Table contents: density of states near the Fermi level, substitution energy and distance to the site's neighbours of 6 titanium-doped crystals that contain nickel, from PBEsol calculations performed with the unnamed plane-wave code.

| crystal | crystal structure | defect | DOS within 0.4 eV of the Fermi level (states/eV per atom) | substitution energy (eV) | mean distance to neighbours (Å) |
|---|---|---|---|---|---|
| Ni8Si3Ge | Pm | Ti-doped, cell of 24 atoms | 0.54 | 0.480 | 2.61 |
| ZrNi2Si2 | I4/mmm | Ti-doped, cell of 25 atoms | 0.63 | 1.075 | 2.95 |
| TaCo3Ni3Mo | Amm2 | Ti-doped, cell of 32 atoms | 0.79 | -0.352 | 2.53 |
| ScNi2 | cubic Laves | Ti-doped, cell of 24 atoms | 0.85 | 0.567 | 2.82 |
| MnNi3 | Cu3Au type | Ti-doped, cell of 32 atoms | 1.06 | -1.560 | 2.49 |
| V3Ni | Pm-3n | Ti-doped, cell of 32 atoms | 1.29 | -0.139 | 2.71 |

Crystals with a higher substitution energy tend to have a larger distance to the site's neighbours. For Ti-doped Ni8Si3Ge and Ti-doped V3Ni the trend does not hold: Ti-doped Ni8Si3Ge has the higher substitution energy (0.480 eV, -0.139 eV for Ti-doped V3Ni), and its distance to the site's neighbours of 2.61 Å is smaller than the 2.71 Å of Ti-doped V3Ni. Ti-doped ZrNi2Si2 has the highest substitution energy in the table (1.075 eV), and Ti-doped MnNi3 has the lowest substitution energy (-1.560 eV). All defects are neutral, and their energies refer to exchange of atoms with the pure elements.